### Point defects in crystals that contain silicon: substitution energy and distance to the site's neighbours

The following table contains the substitution energy and distance to the site's neighbours of 18 point defects in crystals that contain silicon. All values are calculated, using PET-OMAD-S in UPET.

```json
[
  {"crystal": "Li15Si4", "crystal structure": "I-43d", "defect": "As-doped, cell of 38 atoms", "substitution energy (eV)": -1.8, "mean distance to neighbours (Å)": 2.74},
  {"crystal": "NiPdSi2", "crystal structure": "P2_1/m", "defect": "Pt-doped, cell of 32 atoms", "substitution energy (eV)": -0.3, "mean distance to neighbours (Å)": 2.61},
  {"crystal": "HfTi3Si4", "crystal structure": "Pm", "defect": "Zr-doped, cell of 32 atoms", "substitution energy (eV)": -0.2, "mean distance to neighbours (Å)": 2.69},
  {"crystal": "HfTiSi4", "crystal structure": "F222", "defect": "Zr-doped, cell of 36 atoms", "substitution energy (eV)": -0.1, "mean distance to neighbours (Å)": 2.74},
  {"crystal": "SiGe3", "crystal structure": "P-6m2", "defect": "P-doped, cell of 32 atoms", "substitution energy (eV)": 0.3, "mean distance to neighbours (Å)": 2.39},
  {"crystal": "YAlRu3Si", "crystal structure": "P-6m2", "defect": "Lu-doped, cell of 36 atoms", "substitution energy (eV)": 0.4, "mean distance to neighbours (Å)": 3.29},
  {"crystal": "SiAs2", "crystal structure": "Pa-3", "defect": "Te-doped, cell of 24 atoms", "substitution energy (eV)": 0.5, "mean distance to neighbours (Å)": 2.67},
  {"crystal": "Si11Pb", "crystal structure": "P3m1", "defect": "B-doped, cell of 48 atoms", "substitution energy (eV)": 0.5, "mean distance to neighbours (Å)": 2.10},
  {"crystal": "SiGe2Sn", "crystal structure": "R3m", "defect": "Bi-doped, cell of 32 atoms", "substitution energy (eV)": 0.7, "mean distance to neighbours (Å)": 2.76},
  {"crystal": "MoSiC2", "crystal structure": "P3m1", "defect": "Al-doped, cell of 32 atoms", "substitution energy (eV)": 0.7, "mean distance to neighbours (Å)": 2.00},
  {"crystal": "CoSi2", "crystal structure": "fluorite", "defect": "W-doped, cell of 24 atoms", "substitution energy (eV)": 1.1, "mean distance to neighbours (Å)": 2.33},
  {"crystal": "BeAg2SiS4", "crystal structure": "I-4", "defect": "B-doped, cell of 40 atoms", "substitution energy (eV)": 1.2, "mean distance to neighbours (Å)": 1.94},
  {"crystal": "TiCo2NiSi5", "crystal structure": "Imm2", "defect": "W-doped, cell of 36 atoms", "substitution energy (eV)": 1.3, "mean distance to neighbours (Å)": 2.57},
  {"crystal": "SiC", "crystal structure": "R3m", "defect": "P-doped, cell of 40 atoms", "substitution energy (eV)": 1.6, "mean distance to neighbours (Å)": 2.13},
  {"crystal": "HfSiO4", "crystal structure": "Cmmm", "defect": "Sc-doped, cell of 24 atoms", "substitution energy (eV)": 2.0, "mean distance to neighbours (Å)": 2.07},
  {"crystal": "Ti3Co3SiGe2", "crystal structure": "P-6", "defect": "Pb-doped, cell of 27 atoms", "substitution energy (eV)": 2.4, "mean distance to neighbours (Å)": 2.65},
  {"crystal": "ZrFePdSi2", "crystal structure": "I-4m2", "defect": "W-doped, cell of 25 atoms", "substitution energy (eV)": 3.5, "mean distance to neighbours (Å)": 3.00},
  {"crystal": "ZrSiS", "crystal structure": "P4/nmm", "defect": "Sn-doped, −2.4% biaxial strain in the (001) plane, cell of 24 atoms", "substitution energy (eV)": 5.0, "mean distance to neighbours (Å)": 2.80}
]
```

Comparing the substitution energy with the distance to the site's neighbours across the table reveals no clear pattern.

All defects are taken as neutral. Their energies are given for exchange of atoms with the pure elements.